Change in volume per atom and distance to the site's neighbours of point defects in crystals that contain gold

Here we compare 10 point defects in crystals that contain gold. For each, the table gives the change in volume per atom and distance to the site's neighbours. These were calculated with LDA, using Quantum ESPRESSO.

| crystal | crystal structure | defect | change in volume (%) | mean distance to neighbours (Å) |
|---|---|---|---|---|
| LaAuSb2 | P4/nmm | 25% Y | −2.03 | 3.2480 |
| Ca2Au2Pb | P4/mbm | Cd-doped, cell of 30 atoms | −0.46 | 3.3950 |
| CuAu2Sn3 | Cmc2_1 | 16.7% As | −1.96 | 2.7338 |
| TiAu4 | I4/m | 25% Ta | 0.65 | 2.8295 |
| Cd2AgAu | Heusler | 25% Zn | −0.43 | 2.8123 |
| Li2GaAu | F-43m | 25% Pb | 5.85 | 2.8119 |
| AuSn | NiAs type | 25% Y | 1.75 | 2.8722 |
| Au | fcc | 3.7% In | 0.62 | 2.8697 |
| LiGaAu | half-Heusler | 25% Cu | −1.08 | 2.5436 |
| Ag2Au2PdSb | P-4m2 | 25% Cd | 0.93 | 2.8019 |

Of all crystals in the table, Li2GaAu with 25% Pb has the largest change in volume per atom, at 5.85 %. The smallest change in volume per atom belongs to LaAuSb2 with 25% Y, at −2.03 %. Compare the change in volume per atom with the distance to the site's neighbours. No clear pattern connects the two in this table.